# Work function, density of states near the Fermi level and surface energy of films with (010) faces

For 18 films with (010) faces, we calculated the work function, density of states near the Fermi level and surface energy with PBE as implemented in VASP.

| crystal | crystal structure | film | work function (eV) | DOS within 0.2 eV of the Fermi level (states/eV per atom) | surface energy (J/m²) |
|---|---|---|---|---|---|
| Ni2PI(010) | Cm | 5.6 Å | 4.862 | 0.7 | 0.593 |
| Cu2AgSn(010) | P2_1/m | 4.5 Å | 4.411 | 0.6 | 0.731 |
| Sr2CuO3(010) | Immm | 4.0 Å | 3.482 | 0.7 | 0.876 |
| Ag3O4(010) | P2_1/c | 9.3 Å | 6.170 | 0.7 | 0.912 |
| MoAsP(010) | Cmc2_1 | 5.8 Å | 4.781 | 0.8 | 0.936 |
| NiGe(010) | Pmmn | 5.0 Å | 4.327 | 0.4 | 1.070 |
| Si2C(010) | C2/m | 8.1 Å | 4.501 | 0.2 | 1.370 |
| AlPd2(010) | Pnma | 8.2 Å | 4.597 | 0.5 | 1.557 |
| ZrNi(010) | Cmcm | 15.0 Å | 3.612 | 0.9 | 1.569 |
| Ni3PdSi4(010) | P2_1/m | 5.1 Å | 4.547 | 0.5 | 1.582 |
| HfVSi4(010) | Amm2 | 7.1 Å | 4.549 | 0.4 | 1.616 |
| Al2NiCu(010) | Cm | 5.8 Å | 4.139 | 0.5 | 1.689 |
| AgW2(010) | Fmmm | 11.1 Å | 4.677 | 0.7 | 2.001 |
| CoNiCu(010) | Imm2 | 9.0 Å | 4.743 | 1.2 | 2.005 |
| PtIrSi2(010) | Pmc2_1 | 18.2 Å | 4.699 | 0.2 | 2.061 |
| Zr2HfTiN2(010) | Amm2 | 3.8 Å | 3.530 | 1.0 | 2.137 |
| ZrTiN(010) | Cmmm | 3.8 Å | 3.479 | 1.0 | 2.309 |
| W3Mo(010) | Immm | 4.5 Å | 4.527 | 1.0 | 3.004 |

No consistent trend connects the work function with the surface energy in this table. The largest work function in the table belongs to Ag3O4(010), at 6.170 eV, and the smallest work function to ZrTiN(010), at 3.479 eV. Separating the 3 crystals that contain zirconium from the rest gives mean work function values of 3.540 eV and 4.601 eV, respectively.